**Computed maximum gap near the Fermi level and maximum atomic spin moment for point defects in crystals that contain gallium**

For 6 point defects in crystals that contain gallium, the maximum gap near the Fermi level and maximum atomic spin moment were obtained from r2SCAN+rVV10 calculations in VASP and are collected in the following table. All calculations were performed on geometries previously relaxed with r2SCAN.

| crystal | crystal structure | defect | max. gap near the Fermi level (eV) | max. spin moment of an atom (μB) |
|---|---|---|---|---|
| Al5Ga3As8 | Cm | As vacancy (site 6 of 6), cell of 31 atoms | 0.4 | 0.076 |
| AlGaTe2 | – | 20% Pb, sheet | 0.6 | 0.154 |
| Ga2TeS2 | I4_1md | 25% As | 1.2 | 0.390 |
| Ga2CdO4 | spinel | Cd-on-Ga antisite, cell of 28 atoms | 1.6 | 0.124 |
| AlGaB2N4 | Amm2 | N vacancy (next to 2 Al and 2 B), cell of 31 atoms | 1.7 | 0.170 |
| Ga2O3 | R-3c | Ga vacancy, cell of 39 atoms | 2.7 | 0.550 |

The smallest maximum gap near the Fermi level is obtained for the As vacancy in Al5Ga3As8, with 0.4 eV, and the largest for the Ga vacancy in Ga2O3, with 2.7 eV. On the whole, crystals with a larger maximum gap near the Fermi level are found to have a larger maximum atomic spin moment.

A deviation is observed for the Cd-on-Ga antisite in Ga2CdO4 compared with AlGaTe2 with 20% Pb. Its maximum gap near the Fermi level is larger (1.6 eV against 0.6 eV), but its maximum atomic spin moment (0.124 μB) is smaller than that of AlGaTe2 with 20% Pb (0.154 μB). For the 3 crystals that contain aluminium, the maximum gap near the Fermi level averages 0.9 eV, against 1.8 eV for all other entries.